Calculations with LDA in SIESTA 5.4.2 gave the density, band gap and volume per atom shown here. The table contains 8 crystals of space group I4/mmm that contain oxygen. Unlike the other columns, the mean atomic mass is fixed by the formula.

```
crystal	density (g/cm³)	band gap (eV)	volume per atom (Å³)	mean atomic mass (u)
NbPb2O4	9.3	0.00	14.590	81.61
Ba2IrO4	8.6	0.00	14.677	75.84
Re2MoO9	6.5	0.00	13.056	51.03
Sr2ZrO4	5.3	3.09	14.831	47.21
Sr3Ga2Cl2O5	5.3	1.99	14.572	46.10
FeO	6.4	0.00	9.298	35.92
Ca3Ga2Cl2O5	4.2	2.84	13.444	34.21
Mg3Ga2Cl2O5	4.0	1.74	12.685	30.27
```

In the series Mg3Ga2Cl2O5 1.74 eV, Ca3Ga2Cl2O5 2.84 eV, Sr3Ga2Cl2O5 1.99 eV, only one element changes, moving down its group. The band gap rises at some steps and falls at others. A larger band gap tends to go with a lower density. The rule does not hold for every pair. Against the trend, the density of Sr2ZrO4 is higher than that of Mg3Ga2Cl2O5, at 5.3 g/cm³ against 4.0 g/cm³. This holds although the band gap of Sr2ZrO4 is larger, at 3.09 eV against 1.74 eV. Among the crystals, 3 contain chlorine. Their mean band gap is 2.19 eV, against 0.62 eV for the rest.